Crystals that contain arsenic: minimum optical phonon frequency, band gap and maximum zone-centre phonon frequency without LO shift

For 8 crystals that contain arsenic, I ran r2SCAN calculations in GPAW 26.7.0 and collected the minimum optical phonon frequency, band gap and maximum zone-centre phonon frequency without LO shift in the table below.

| crystal | structure | min. optical phonon at Γ (cm⁻¹) | band gap (eV) | max. phonon at Γ, no LO shift (cm⁻¹) |
|---|---|---|---|---|
| B3As2P | Imm2 | 191.3 | 1.315 | 780.4 |
| AlInAsP | Pmm2 | 84.8 | 1.510 | 399.6 |
| Al2BiAs | P3m1 | 31.3 | 0.196 | 359.5 |
| In2AsP | P3m1 | 38.1 | 0.533 | 328.3 |
| AlBAs2 | P-3m1 | −261.4 | 0.000 | 275.1 |
| Ca3Ag3AsP2 | P-6 | 73.8 | 0.000 | 256.0 |
| Y4As2Se3 | P-6m2 | 28.1 | 0.000 | 242.8 |
| GaIn2Sb2As | Imm2 | 47.0 | 0.000 | 226.2 |

There is a tendency for the band gap to be larger where the maximum zone-centre phonon frequency without LO shift is higher. Compare B3As2P with AlInAsP: at 780.4 cm⁻¹ against 399.6 cm⁻¹, the maximum zone-centre phonon frequency without LO shift of B3As2P is higher, while its band gap of 1.315 eV is smaller than the 1.510 eV of AlInAsP.

In the phonon table, a negative frequency stands for an imaginary one. Any imaginary mode means the structure is not stable in this form.